# Computed longitudinal speed of sound, density and estimated Vickers hardness for a set of crystals that contain gallium

For 14 crystals that contain gallium, the longitudinal speed of sound, density and estimated Vickers hardness were calculated with MACE-MPA-0, using MACE. The results are gathered in the table below.

```
crystal	longitudinal speed of sound (km/s)	density (g/cm³)	estimated Vickers hardness (GPa)
Al2GaIn2P5 (Cm)	6.035	3.671	5.8
AlGaInP3 (Cm)	6.051	3.708	6.0
AlGaIn2P4 (P-42m)	5.773	3.952	5.8
GaIn3P4 (Pmm2)	5.028	4.426	4.7
Al4GaInN6 (Cm)	8.257	4.482	14.9
AlGaSbAs (R3m)	4.507	4.544	4.2
AlGa3Sb3As (Amm2)	4.159	4.983	3.9
AlGa2In3Sb6 (P31m)	3.739	5.220	3.2
Ga6Sb5As (Cm)	3.973	5.297	3.9
GaInSb2 (R3m)	3.669	5.391	3.2
GaIn3Sb4 (R3m)	3.527	5.416	2.8
GaInSb2 (Pmn2_1)	3.665	5.417	3.2
Ga2InB2Sb5 (R3m)	3.864	5.622	3.4
GaB5Sb3As3 (Cm)	5.276	5.641	6.2
```

Crystals with a higher longitudinal speed of sound tend to have a lower density. We should not read too much into this tendency. For GaB5Sb3As3 the longitudinal speed of sound is 5.276 km/s and for AlGa2In3Sb6 it is 3.739 km/s, so GaB5Sb3As3 has the higher longitudinal speed of sound. Its density, however, is higher, at 5.641 g/cm³ against 5.220 g/cm³.